## Calculated surface energy, work function and density of states near the Fermi level of films with (010) faces

The table lists the surface energy, work function and density of states near the Fermi level of 18 films with (010) faces, calculated with PBEsol in GPAW.

```
crystal         crystal structure    film  surface energy (J/m²)  work function (eV)  DOS within 0.2 eV of the Fermi level (states/eV per atom)
NaMnH4(010)                  Cmmm   6.8 Å                   0.12                 4.6                                                        0.2
IrWO5(010)                   Amm2   3.9 Å                   0.59                 5.7                                                        0.3
HfTiCrN3(010)                Imm2   8.6 Å                   1.33                 3.2                                                        0.3
Pt6Te5S(010)                   Cm  11.7 Å                   1.03                 4.9                                                        0.4
Ta4VC5(010)                  Immm   6.6 Å                   1.75                 3.7                                                        0.4
CuAuSn2(010)                 Imm2  15.8 Å                   1.18                 4.5                                                        0.4
PdSe2(010)                   Pa-3  12.5 Å                   0.35                 4.9                                                        0.5
NaCoO2(010)                  Pmmn   8.6 Å                   0.01                 3.3                                                        0.5
InAgBi(010)                  Imm2   6.3 Å                   0.58                 4.0                                                        0.5
CoPtSiGe(010)              Pmc2_1   6.0 Å                   2.03                 4.7                                                        0.5
CoCuSi2(010)               Pmc2_1   5.7 Å                   1.86                 4.1                                                        0.6
TaNb3AsP3(010)                 Cm   5.0 Å                   2.86                 4.4                                                        0.7
YNi(010)                     Pnma   6.1 Å                   1.45                 3.5                                                        0.7
W3Si5Ge(010)                   Cm   6.8 Å                   2.41                 4.4                                                        0.7
CoNiSi2(010)               Pmc2_1   5.8 Å                   3.34                 4.4                                                        0.8
TiMo(010)                    Cmmm  13.9 Å                   2.41                 4.7                                                        1.2
TiCoMo(010)                  Ima2  11.7 Å                   2.90                 3.8                                                        1.2
Pd2Ir(010)                   Cmmm  11.6 Å                   2.78                 5.4                                                        1.6
```

The largest work function in the table is found for IrWO5(010) (5.7 eV), the smallest for HfTiCrN3(010) (3.2 eV). Within this set of crystals, the work function cannot be inferred from the surface energy, since no clear connection between the two is present. Although the surface energy is almost equal for IrWO5(010) and InAgBi(010), at 0.59 J/m² and 0.58 J/m², the work function differs markedly: 5.7 eV for IrWO5(010) against 4.0 eV for InAgBi(010).